Crystals that contain tin compared by minimum optical phonon frequency, elastic constant C33 and Poisson's ratio

For 9 crystals that contain tin, we calculated the minimum optical phonon frequency, elastic constant C33 and Poisson's ratio with PET-OMAD-S in UPET 0.3.1, and the results are listed in the table.

| crystal | min. optical phonon at Γ (cm⁻¹) | C33 (GPa) | Poisson's ratio |
|---|---|---|---|
| InCuSn (P4mm) | 12.41 | 65 | 0.46 |
| Ge4SnPb (P3m1) | 27.19 | 91 | 0.30 |
| CdSnTeSe (P3m1) | 43.20 | 44 | 0.40 |
| HfSnSe4 (I-4) | 45.63 | 25 | 0.26 |
| MgAg2SnS4 (I-42m) | 46.94 | 73 | 0.36 |
| Nb2Ge2SnC (I-4m2) | 49.45 | 156 | 0.37 |
| Cu2ZnSnS4 (I-42m) | 72.77 | 97 | 0.34 |
| Y3Mg2Sn (P-3m1) | 77.10 | 108 | 0.29 |
| Mg2SiSnN4 (I-4) | 217.77 | 175 | 0.29 |

Of all the crystals listed, Mg2SiSnN4 has the highest minimum optical phonon frequency (217.77 cm⁻¹) and InCuSn the lowest (12.41 cm⁻¹). As a rule, the crystals with a higher elastic constant C33 also have a higher minimum optical phonon frequency, though the rule is not strict.

A counterexample is InCuSn, which has a higher elastic constant C33 than HfSnSe4 (65 GPa against 25 GPa) and still a minimum optical phonon frequency that is lower (12.41 cm⁻¹ against 45.63 cm⁻¹). The mean minimum optical phonon frequency is 113.94 cm⁻¹ for the 3 crystals that contain magnesium and 41.77 cm⁻¹ for all the others. Not every crystal in this list is necessarily one that can be made. Calculations like these do not decide that, and some of the crystals exist only on paper.